With LDA in the unnamed plane-wave code, we calculate the volume per atom and density of 7 crystals of space group P3m1 and list them below. The formula gives the mean atomic mass directly, independent of the calculations.

```
crystal	mean atomic mass (u)	volume per atom (Å³)	density (g/cm³)
Hg3Se2S	132.0	26.7	8.2
GaInN2	53.1	13.0	6.8
Al2Ga3N5	33.3	10.7	5.2
GaAlN2	31.2	10.6	4.9
TiSeS	53.0	18.6	4.7
ScAl7N8	21.6	10.6	3.4
CaAlSiH	24.0	16.1	2.5
```

Where the density is higher, the mean atomic mass tends to be higher too. Al2Ga3N5 and TiSeS break the tendency. The density is higher for Al2Ga3N5 (5.2 g/cm³, against 4.7 g/cm³), while the mean atomic mass is lower for Al2Ga3N5 (33.3 u, against 53.0 u). Density divides the mean atomic mass by the volume per atom. For TiSeS the volume is 18.6 Å³, for Al2Ga3N5 it is 10.7 Å³. This larger volume is why TiSeS is the less dense of the two, even with its heavier atoms. The density is highest for Hg3Se2S and lowest for CaAlSiH: 8.2 g/cm³ against 2.5 g/cm³. Splitting the table, we find a mean density of 4.0 g/cm³ among the 4 crystals that contain aluminium and 6.6 g/cm³ among the remaining ones. We expect LDA to give slightly smaller volumes than measurement, and hence slightly higher densities.